Listed: maximum shift of a host atom and density of states near the Fermi level of 16 point defects in crystals that contain silicon, computed with PBE in VASP.

| crystal | crystal structure | defect | max. shift of a host atom (Å) | DOS within 0.4 eV of the Fermi level (states/eV per atom) |
|---|---|---|---|---|
| Ti3TaSi4 | Pmmm | N interstitial, cell of 33 atoms | 0.22 | 0.58 |
| TiSi | Pnma | Ti vacancy, cell of 31 atoms | 0.13 | 0.50 |
| TiTaSi2 | R-3m | Si vacancy, cell of 27 atoms | 0.04 | 0.50 |
| MoSiC2 | P6_3mc | Cu interstitial, cell of 33 atoms | 0.79 | 0.43 |
| ZrSi | Cmcm | O interstitial, cell of 25 atoms | 0.16 | 0.36 |
| Zn3Ni2Si | Fd-3m | N interstitial, cell of 25 atoms | 0.28 | 0.36 |
| CuSi2P3 | P3m1 | Cu interstitial, cell of 25 atoms | 0.92 | 0.36 |
| PtSi | Pnma | Si interstitial, cell of 33 atoms | 0.34 | 0.33 |
| TaSiC2 | P3m1 | C interstitial, cell of 37 atoms | 0.34 | 0.31 |
| SiGeSn2 | P3m1 | Sn vacancy (next to 1 Ge and 3 Sn), cell of 35 atoms | 0.65 | 0.26 |
| MoSiN2 | P3m1 | Mo vacancy, cell of 35 atoms | 0.13 | 0.23 |
| Co3NiSi8 | Pm-3m | Ni-on-Co antisite, cell of 24 atoms | 0.03 | 0.23 |
| MoSiGe | I4mm | Mo vacancy, cell of 26 atoms | 0.11 | 0.19 |
| Si4GeSn2C5 | Pm | Si vacancy (site 2 of 4), cell of 23 atoms | 0.41 | 0.15 |
| Si3GeSn2C4 | Cm | C-on-Si antisite (next to 4 C), cell of 30 atoms | 0.25 | 0.11 |
| Si3C | P-4m2 | Si vacancy (next to 4 Si), cell of 31 atoms | 0.43 | 0.10 |

The Cu interstitial in CuSi2P3 has the largest maximum shift of a host atom in the table, at 0.92 Å. The Ni-on-Co antisite in Co3NiSi8 has the smallest, at 0.03 Å. No clear relation between the maximum shift of a host atom and the density of states near the Fermi level is seen in this table. A mean maximum shift of a host atom of 0.13 Å is found for the 3 crystals that contain titanium, against 0.37 Å for the rest.